This table covers 12 crystals that contain carbon. For each crystal it gives mean nearest-neighbour distance and formation energy, as calculated with SCAN in VASP 6.6.1.

\begin{tabular}{lrr}
\hline
crystal & mean nearest-neighbour distance (Å) & formation energy (eV/atom) \\
\hline
MgBeC4 (Cmmm) & 1.4842 & 0.479 \\
SnC3 (P-4m2) & 1.8029 & 1.527 \\
SiGe4C3 (P-43m) & 2.0825 & 0.587 \\
Si5Ge2C3 (P3m1) & 2.0867 & 0.146 \\
Ge5C3 (P-43m) & 2.0924 & 0.620 \\
TiMoC (R3m) & 2.1014 & -0.459 \\
ZrTaC2 (P-6) & 2.1557 & -0.101 \\
Ti8SeC2S (C222) & 2.1594 & -0.572 \\
Hf3CN2 (P-3m1) & 2.2463 & -1.730 \\
Si2Ge3Sn2C (Pmm2) & 2.2473 & 0.284 \\
Hf8C5 (R-3m) & 2.2549 & -0.894 \\
Sc3GaC (Pm-3m) & 2.4206 & -0.799 \\
\hline
\end{tabular}

The mean nearest-neighbour distance is largest for Sc3GaC (2.4206 Å). It is smallest for MgBeC4 (1.4842 Å). In most pairs of crystals, the one with the larger mean nearest-neighbour distance has the lower formation energy. The tendency fails for Si2Ge3Sn2C and TiMoC. The mean nearest-neighbour distance is 2.2473 Å for Si2Ge3Sn2C and 2.1014 Å for TiMoC. The formation energy is 0.284 eV/atom for Si2Ge3Sn2C and -0.459 eV/atom for TiMoC, so that of Si2Ge3Sn2C is higher. Ge5C3 and MgBeC4 form another exception. Ge5C3 has the larger mean nearest-neighbour distance of the two, at 2.0924 Å against 1.4842 Å. Its formation energy, however, is higher than that of MgBeC4, at 0.620 eV/atom against 0.479 eV/atom. The crystals Hf3CN2 and Si2Ge3Sn2C have nearly the same mean nearest-neighbour distance, 2.2463 Å and 2.2473 Å. Their formation energy differs clearly, with -1.730 eV/atom for Hf3CN2 and 0.284 eV/atom for Si2Ge3Sn2C.